# Calculated distance to the site's neighbours and change in volume per atom for point defects in crystals that contain copper

We look at 13 point defects in crystals that contain copper. Their distance to the site's neighbours and change in volume per atom were calculated with r2SCAN. The code was the unnamed code.

```
crystal	crystal structure	defect	mean distance to neighbours (Å)	change in volume (%)
V3Cu2	I4/mmm	Pd-doped, cell of 25 atoms	2.735	1.06
MgCu2O3	Pmmn	Li-doped, cell of 48 atoms	2.042	-0.78
Hf2Cu	I4/mmm	25% Zr, −0.8% biaxial strain in the (001) plane	3.014	0.71
Al6CuIrMo	I4mm	Li-doped, cell of 36 atoms	2.628	0.94
CdCu2GeTe4	I-42m	As-doped, cell of 32 atoms	2.439	-1.64
GaInCu2Te4	I-4	Pb-doped, cell of 32 atoms	2.987	2.57
Cu2ZnSnS4	I-42m	12.5% Hf	2.411	-0.06
Cu4O3	I4_1/amd	16.7% N	1.873	-0.89
Sc4Zn2CuIr	R-3m	Ca-doped, cell of 32 atoms	2.949	1.30
Cu3Ge	P6_3/mmc	Ni-doped, cell of 24 atoms	2.575	-0.68
CaCu2O3	Pmmn	8.33% H	1.616	-0.72
CuPd2Sn	Pmmm	12.5% Au	2.858	1.52
Al2Ni3Cu3	P-4m2	Au-doped, cell of 32 atoms	2.603	2.19
```

The change in volume per atom ranges from -1.64 % for As-doped CdCu2GeTe4 to 2.57 % for Pb-doped GaInCu2Te4. Sort the crystals by distance to the site's neighbours. The change in volume per atom then mostly rises along the list. So a larger distance to the site's neighbours tends to go with a larger change in volume per atom. The tendency does not hold for Hf2Cu with 25% Zr and Au-doped Al2Ni3Cu3. The distance to the site's neighbours is 3.014 Å for Hf2Cu with 25% Zr and 2.603 Å for Au-doped Al2Ni3Cu3. The change in volume per atom is 0.71 % for Hf2Cu with 25% Zr and 2.19 % for Au-doped Al2Ni3Cu3, so smaller for Hf2Cu with 25% Zr. Group the crystals. 3 of them contain oxygen, with a mean change in volume per atom of -0.80 %. The others give a mean of 0.79 %. Compare Ni-doped Cu3Ge and Au-doped Al2Ni3Cu3. The distance to the site's neighbours is almost equal (2.575 Å, 2.603 Å). The change in volume per atom is not (-0.68 %, 2.19 %).